Table of isotopically pure lattice thermal conductivity at 300 K, minimum direct gap and refractive index for crystals that contain cobalt

The isotopically pure lattice thermal conductivity at 300 K, minimum direct gap and refractive index of 7 crystals that contain cobalt are given below. These values come from calculations with PBEsol in VASP. Note on the mass column: it comes from the formula alone, not from the calculations.

```
crystal  lattice thermal conductivity at 300 K, single isotopes (W/(m K))  minimum direct gap (eV)  mean atomic mass (u)  long-wavelength refractive index
TiCoAs                                                                 34                      2.1                  60.6                              4.36
ZrCoAs                                                                 23                      2.0                  75.0                              4.24
TiCoSb                                                                 25                      1.8                  76.2                              4.45
ZrCoSb                                                                 25                      1.8                  90.6                              4.27
TiCoBi                                                                 25                      1.6                 105.3                              4.71
TaCoSn                                                                 22                      1.5                 119.5                              4.61
ZrCoBi                                                                 18                      1.7                 119.7                              4.48
```

There is a general trend between the isotopically pure lattice thermal conductivity at 300 K and the mean atomic mass. It is not strict, but a higher isotopically pure lattice thermal conductivity at 300 K mostly means a lower mean atomic mass. An exception to the trend: ZrCoSb has a higher isotopically pure lattice thermal conductivity at 300 K than ZrCoAs (25 W/(m K) against 23 W/(m K)), but a higher mean atomic mass (90.6 u against 75.0 u). The highest isotopically pure lattice thermal conductivity at 300 K in the table belongs to TiCoAs, at 34 W/(m K). The lowest belongs to ZrCoBi, at 18 W/(m K). Split the table into two groups. The 3 crystals that contain titanium have a mean isotopically pure lattice thermal conductivity at 300 K of 28 W/(m K). The others have a mean of 22 W/(m K).